# Table of density of states near the Fermi level and work function for films with (110) faces that contain gallium

Density of states near the Fermi level and work function of 15 films with (110) faces that contain gallium, from PBE calculations in VASP 6.6.1. Geometries come from a relaxation with PBEsol.

| crystal | crystal structure | film | DOS within 0.2 eV of the Fermi level (states/eV per atom) | work function (eV) |
|---|---|---|---|---|
| AlGaCo2(110) | – | 8 Å, Al at the surface | 0.73 | 4.84 |
| GaFe3(110) | – | 8 Å, Fe at the surface | 0.92 | 4.68 |
| AlGa2Co4Sn(110) | – | 8 Å, Sn at the surface | 0.56 | 4.50 |
| TiGaNiRu(110) | P4mm | 6.5 Å | 0.49 | 4.57 |
| TiGa(110) | P4/mmm | 9.8 Å | 0.82 | 4.01 |
| GaInP2(110) | – | 8 Å, Ga at the surface | 0.37 | 5.18 |
| MnGa(110) | P4/mmm | 11.3 Å | 0.65 | 4.51 |
| Li2GaPt(110) | F-43m | 4.2 Å | 0.33 | 3.45 |
| Ga2In3N5(110) | – | 8 Å, Ga at the surface | 0.27 | 5.24 |
| Li2GaRh(110) | F-43m | 4.2 Å | 0.45 | 3.39 |
| AlGaNiRu(110) | P4mm | 8.4 Å | 0.54 | 4.77 |
| ScNbGa2(110) | P4/mmm | 8.2 Å | 0.77 | 3.77 |
| ZnAlGa2Co4(110) | – | 8 Å, Zn at the surface | 0.84 | 4.77 |
| GaIn(110) | CsCl type | 10.0 Å | 0.46 | 3.81 |
| Ga2Fe3Ru3(110) | – | 8 Å, Ru at the surface | 0.99 | 4.67 |

Between work function and density of states near the Fermi level there is no clear trend in these data. Ga2In3N5(110) has the largest work function (5.24 eV), and Li2GaRh(110) has the smallest work function (3.39 eV). ScNbGa2(110) and GaIn(110) have nearly the same work function (3.77 eV, 3.81 eV) but clearly different density of states near the Fermi level (0.77 states/eV per atom, 0.46 states/eV per atom).